**Computed values of mean nearest-neighbour distance, band gap and electron affinity for films with (110) faces**

For 7 films with (110) faces, the mean nearest-neighbour distance, band gap and electron affinity were obtained from PBEsol calculations carried out with VASP 6.6.1, and the results are collected in the following table.

```
crystal       crystal structure                    film  mean nearest-neighbour distance (Å)  band gap (eV)  electron affinity (eV)
MgZn2O3(110)                  –  9 Å, Mg at the surface                               2.0312          0.805                    3.52
MgF2(110)                rutile                   6.5 Å                               1.9296          6.023                    3.12
AlN(110)            zinc blende                  13.9 Å                               1.8632          2.643                    3.04
Li2S(110)          antifluorite                  10.1 Å                               2.4028          3.374                    2.04
AlSb(110)                     –  9 Å, Sb at the surface                               2.6584          0.621                    4.25
HgS(110)            zinc blende                  16.6 Å                               2.5002          0.239                    5.28
TlBr(110)             rock salt                  13.9 Å                               3.1323          2.334                    2.96
```

Of all the entries, HgS(110) shows the largest electron affinity (5.28 eV) and Li2S(110) the smallest (2.04 eV). As a rule, those crystals whose band gap is larger have an electron affinity that is smaller. Not every pair follows the trend. MgF2(110), whose band gap is larger than that of TlBr(110) (6.023 eV versus 2.334 eV), has an electron affinity of 3.12 eV, which is larger than the 2.96 eV found for TlBr(110).